For 10 crystals that contain strontium, the volume per atom, density and band gap have been calculated with PBE, using SIESTA 5.4.2. The results are collected in the table below.

| crystal | volume per atom (Å³) | density (g/cm³) | band gap (eV) |
|---|---|---|---|
| Sr2InCdBi4 (I-4m2) | 31.75 | 8.10 | 0.00 |
| BaSrSb6 (P4/mmm) | 30.61 | 6.48 | 0.00 |
| SrCaMn2Bi4 (P4mm) | 29.28 | 7.61 | 0.00 |
| Sr2N (R-3m) | 28.99 | 3.61 | 0.00 |
| SrGaSnH (P3m1) | 22.82 | 5.04 | 0.37 |
| SrCu2Ge2 (I4/mmm) | 19.05 | 6.28 | 0.00 |
| Sr2ZrO4 (I4/mmm) | 15.83 | 4.95 | 3.11 |
| SrZr2PbO6 (P4/mmm) | 14.64 | 6.50 | 2.99 |
| Sr2TaInN4 (C2/m) | 14.57 | 7.51 | 0.51 |
| SrMgO2 (P4/mmm) | 14.49 | 4.12 | 1.74 |

An almost identical volume per atom, 14.64 Å³ for SrZr2PbO6 and 14.49 Å³ for SrMgO2, does not lead to a similar band gap. The values are 2.99 eV and 1.74 eV. Where the volume per atom is larger, the band gap is usually smaller.

Sr2ZrO4 and Sr2TaInN4 form an exception: the larger volume per atom belongs to Sr2ZrO4 (15.83 Å³, compared with 14.57 Å³), whereas its band gap (3.11 eV) is larger than that of Sr2TaInN4 (0.51 eV). For the 3 entries that contain oxygen, the mean band gap amounts to 2.61 eV, as against 0.13 eV for the remainder.